## Band gaps for a set of crystals that contain gold

For 8 crystals that contain gold, the band gaps were calculated with HSE06@PBE. The calculations were run in GPAW 26.7.0, and the results are collected in the table below. Before these calculations, all structures were relaxed with PBEsol. The column of mean atomic masses is derived from the formula, not from the calculations.

| crystal | structure | mean atomic mass (u) | band gap (eV) |
|---|---|---|---|
| AuPTe2O8 | P2 | 50.9 | 1.11 |
| KAuO2 | Cmcm | 67.0 | 3.37 |
| CsAuBr3 | I4/mmm | 113.9 | 0.77 |
| LiAuO2 | C2/c | 59.0 | 2.94 |
| Rb2Zr2Au2PN3 | Fmm2 | 82.0 | 1.09 |
| K3Au3Sb2 | R-3m | 119.0 | 1.35 |
| CsAuTe | Pmma | 152.5 | 1.70 |
| K2AuAs | Cmcm | 87.5 | 1.53 |

The band gap ranges from 0.77 eV for CsAuBr3 to 3.37 eV for KAuO2. The mean atomic mass does not follow the band gap in any evident way. Among the 3 entries that contain oxygen, the mean band gap is 2.47 eV. Among the other entries, it is 1.29 eV.